## Electron affinity, ionisation energy and band gap for films with (001) faces

The table lists the electron affinity, ionisation energy and band gap of 7 films with (001) faces. All values were calculated with r2SCAN in GPAW 26.7.0. Geometry relaxation was done separately, using PBEsol.

\begin{tabular}{lrrrrr}
\hline
crystal & crystal structure & film & electron affinity (eV) & ionisation energy (eV) & band gap (eV) \\
\hline
YN(001) & – & 7 Å, Y at the surface & 2.563 & 3.273 & 0.7 \\
KHgSe(001) & – & 7 Å, K at the surface & 2.142 & 3.377 & 1.2 \\
NaH(001) & rock salt & 21.6 Å & 0.605 & 4.414 & 3.8 \\
PbSe(001) & rock salt & 18.5 Å & 3.537 & 4.515 & 1.0 \\
Cu4Au2S3(001) & – & 8 Å, Au at the surface & 3.568 & 4.711 & 1.1 \\
BaI2(001) & Pnma & 10.6 Å & 2.506 & 6.917 & 4.4 \\
NaBH4(001) & P4\_2/nmc & 14.5 Å & 0.528 & 7.116 & 6.6 \\
\hline
\end{tabular}

Of all entries, Cu4Au2S3(001) shows the largest electron affinity, 3.568 eV. At the other end is NaBH4(001), with 0.528 eV. In most cases, where the electron affinity is larger, the band gap is smaller. Not all pairs follow the trend. Cu4Au2S3(001) has a larger electron affinity than YN(001) (3.568 eV vs. 2.563 eV). Its band gap is larger, though: 1.1 eV vs. 0.7 eV.